Computed elastic constant C12 and Young's modulus for crystals of space group P3m1

The table below collects the elastic constant C12 and Young's modulus for 14 crystals of space group P3m1, computed with MACE-MPA-0 in MACE.

\begin{tabular}{lrr}
\hline
crystal & C12 (GPa) & Young's modulus (GPa) \\
\hline
Al2BN3 & 199.2 & 250 \\
ZrNbCrN3 & 196.1 & 274 \\
NiPtSi & 166.1 & 125 \\
Co3Cu2Ru & 149.4 & 208 \\
PdPtSi & 149.4 & 152 \\
Al2GaPt2 & 104.0 & 160 \\
AlGa4InN6 & 101.5 & 229 \\
Ge2SnC3 & 96.4 & 176 \\
AgAuPd2Sn & 84.8 & 63 \\
TiAlAg & 82.0 & 71 \\
Al6Sb2As3P & 49.4 & 84 \\
MgHg3S4 & 43.1 & 40 \\
Si3C & 40.4 & 104 \\
Cd6TeSe2S3 & 32.5 & 36 \\
\hline
\end{tabular}

As a rough rule in this table, a higher elastic constant C12 goes along with a higher Young's modulus, with some exceptions. One exception is NiPtSi against AlGa4InN6: NiPtSi has the higher elastic constant C12 (166.1 GPa against 101.5 GPa), yet its Young's modulus is lower, 125 GPa against 229 GPa.

Of all the crystals here, ZrNbCrN3 gives the highest Young's modulus, 274 GPa, and Cd6TeSe2S3 the lowest Young's modulus, 36 GPa. Averaging the Young's modulus over the 3 crystals that contain nitrogen gives 251 GPa. Over the others it gives 111 GPa.